This table collects 7 crystals of space group P4/nmm that contain antimony. Their elastic constant C33, elastic constant C12 and lattice parameter c were calculated with MACE at the MACE-MPA-0 level. The mean atomic mass column needs no calculation of its own, since the formula fixes it.

| crystal | C33 (GPa) | C12 (GPa) | mean atomic mass (u) | c (Å) |
|---|---|---|---|---|
| LaPdBiSb | 78.3 | 50 | 144 | 10.1957 |
| GdAuSb2 | 88.0 | 52 | 149 | 10.0527 |
| NaCaSb | 47.2 | 5 | 62 | 7.9211 |
| LaAgBiSb | 71.1 | 49 | 144 | 10.7283 |
| LaMgBiSb | 71.8 | 42 | 123 | 11.2357 |
| TaSiSb | 222.0 | 140 | 110 | 8.3860 |
| YScSb | 142.1 | 61 | 85 | 8.2007 |

There is a general trend in the table for the elastic constant C12 to be higher where the elastic constant C33 is higher. The trend does not hold for LaMgBiSb and LaAgBiSb. LaMgBiSb has a higher elastic constant C33 than LaAgBiSb (71.8 GPa and 71.1 GPa). Its elastic constant C12 of 42 GPa is still lower than the 49 GPa of LaAgBiSb. The elastic constant C12 spans from 5 GPa for NaCaSb up to 140 GPa for TaSiSb.